### Crystals that contain germanium: formation energy and Debye temperature

Below are SevenNet-0 results for 13 crystals that contain germanium. The calculations were run in SevenNet and give the formation energy and Debye temperature of each crystal.

```
crystal             formation energy (eV/atom)  elastic Debye temperature (K)
BaGe2PbO6 (P4/mmm)                     -1.7292                         474.51
ScNi2Ge2 (I4/mmm)                      -0.6156                         246.26
SiGe4SnN8 (R3m)                        -0.0521                         654.86
Ge9Pb (R3m)                             0.0661                         147.67
Hf2GeSnO8 (Pmmm)                       -2.5844                         492.24
Si5Ge3PbC3 (Cm)                         0.2334                         297.69
Ga4Ge2SeS (I-4)                        -0.3036                         176.92
La2NbCrGe6 (P-3m1)                     -0.5871                         270.33
Ni2SiGe (P2_1/m)                       -0.3994                         318.73
SiGe6Pb (Amm2)                          0.1034                         163.13
ZrGe (rock salt)                       -0.7369                         259.66
TaSi5Ge3C3 (Cm)                         0.1123                         350.53
In2Pd3Ge (R-3m)                        -0.4571                         163.14
```

Formation energy and Debye temperature show no clear relation in this table. The Debye temperature of SiGe4SnN8 is the highest in this set, at 654.86 K. At the other end, Ge9Pb has a Debye temperature of 147.67 K. The calculations do not establish that each crystal can be made. Some of the crystals exist only on paper.